Crystals of space group R3m that contain sulfur: Fermi velocity and lattice parameter c

The Fermi velocity and lattice parameter c shown for these 6 crystals of space group R3m that contain sulfur come from r2SCAN+D3(BJ) calculations run in GPAW.

```
crystal  mean Fermi velocity (×10⁵ m/s)    c (Å)
PtTeS                              3.97  15.8717
NbS2                               2.18  18.1260
TaS2                               2.67  18.2637
PdPtTeS                            6.51  18.9213
TaTeS                              2.19  19.4700
ReTeS                              3.15  19.8550
```

The highest Fermi velocity is found for PdPtTeS and the lowest for NbS2, with 6.51 ×10⁵ m/s and 2.18 ×10⁵ m/s. Across these crystals, the Fermi velocity gives no clear guide to the lattice parameter c.